We calculate the volume per atom, Poisson's ratio and entropy at 298 K of 15 crystals that contain silicon with PET-OMAD-S in UPET 0.3.1, and the following table reports the results.

| crystal | volume per atom (Å³) | Poisson's ratio | entropy at 298 K (J/(K·mol of atoms)) |
|---|---|---|---|
| Si2N2O (Cmc2_1) | 12.0 | 0.20 | 10.96 |
| SiGe (R-3m) | 21.2 | 0.25 | 25.97 |
| ScCu2Si2 (I4/mmm) | 14.3 | 0.29 | 26.97 |
| ZrSiSe (P4/nmm) | 18.0 | 0.23 | 27.52 |
| CdSiAsP (I2_12_12_1) | 22.2 | 0.30 | 30.63 |
| Si3GeO8 (Immm) | 8.2 | 0.22 | 9.85 |
| CrSi2 (P6_422) | 11.6 | 0.21 | 17.93 |
| Si3Ge (Fmm2) | 21.8 | 0.31 | 24.02 |
| Si3Sn5 (P-43m) | 28.8 | 0.30 | 35.61 |
| Si3SnO8 (Cmmm) | 8.9 | 0.24 | 11.27 |
| Ba2Si (Pnma) | 36.2 | 0.26 | 47.05 |
| ZrPd2Si2 (I4/mmm) | 15.5 | 0.34 | 29.21 |
| MoSi3C4 (P3m1) | 10.9 | 0.29 | 13.54 |
| TiSiC2 (P3m1) | 11.6 | 0.31 | 13.15 |
| Si5Ge (I-4m2) | 20.4 | 0.26 | 22.12 |

The entropy at 298 K and the volume per atom largely move together: where the entropy at 298 K is higher, the volume per atom is usually larger too. ZrPd2Si2 and Si3Ge depart from the trend. With an entropy at 298 K of 29.21 J/(K·mol of atoms), ZrPd2Si2 exceeds Si3Ge (24.02 J/(K·mol of atoms)), yet the volume per atom of ZrPd2Si2, 15.5 Å³, is smaller than that of Si3Ge, 21.8 Å³. Ba2Si shows the highest entropy at 298 K in the table (47.05 J/(K·mol of atoms)), while Si3GeO8 shows the lowest (9.85 J/(K·mol of atoms)).